For 14 crystals of three elements, Debye temperature and elastic constant C33 were calculated with SevenNet-0+D3(BJ), using SevenNet 0.13.0. The table gives the results.

| crystal | structure | elastic Debye temperature (K) | C33 (GPa) |
|---|---|---|---|
| HfSi6C7 | R3m | 623.68 | 423 |
| GaInN2 | P3m1 | 434.96 | 291 |
| NaTaO2 | P6_3/mmc | 447.46 | 264 |
| Zr2N2O | I4/mmm | 311.91 | 253 |
| ZrCdO3 | R3c | 437.70 | 195 |
| NaNbO3 | R3c | 454.75 | 175 |
| Al2AsP | R3m | 390.02 | 152 |
| ZrHf3Se8 | P-42m | 152.11 | 148 |
| LiBiO3 | R-3 | 267.81 | 94 |
| AlIn6Sb7 | R3 | 150.94 | 62 |
| MgHgTe2 | P3m1 | 127.11 | 57 |
| MgCdTe2 | R3m | 141.18 | 54 |
| CaWS4 | I4_1/a | 189.87 | 47 |
| CsRbS | P4/nmm | 121.82 | 37 |

The table shows a tendency: a higher Debye temperature goes mostly with a higher elastic constant C33. NaNbO3 and GaInN2 go against this. NaNbO3 has the higher Debye temperature (454.75 K against 434.96 K), yet its elastic constant C33 is lower: 175 GPa against 291 GPa. The elastic constant C33 ranges from 37 GPa for CsRbS to 423 GPa for HfSi6C7.